We calculated the band gap and volume per atom of 9 crystals that contain magnesium with PBE, using VASP 6.6.1, and collected the results in the table below. The mean atomic mass in the table comes straight from the formula, not from the calculations.

| crystal | structure | band gap (eV) | mean atomic mass (u) | volume per atom (Å³) |
|---|---|---|---|---|
| Mg3Cd3Cu2O8 | Pmm2 | 0.00 | 41.6 | 11.376 |
| Mg2CdSn2S5 | I4/mmm | 0.00 | 55.9 | 21.564 |
| CaMg3F8 | Pm-3m | 6.09 | 22.1 | 11.257 |
| Mg5Cd5Se8S2 | Cm | 1.24 | 69.0 | 27.521 |
| MgBeSe4 | P2_1/c | 1.31 | 58.2 | 20.079 |
| Li2MgHg | Heusler | 0.00 | 59.7 | 17.996 |
| MgCu2SnS4 | I-4 | 0.29 | 49.8 | 21.154 |
| MgZn4SnO6 | P3m1 | 0.17 | 41.7 | 13.327 |
| Rb2Mg2BiSb | P4mm | 0.66 | 91.7 | 35.884 |

The band gap does not follow the volume per atom in any obvious way here. Mg3Cd3Cu2O8 and CaMg3F8 have nearly the same volume per atom (11.376 Å³ and 11.257 Å³), but clearly different band gaps: 0.00 eV for Mg3Cd3Cu2O8 and 6.09 eV for CaMg3F8.

Calculations of this kind do not show whether all of these crystals can be made, and some of them exist only on paper.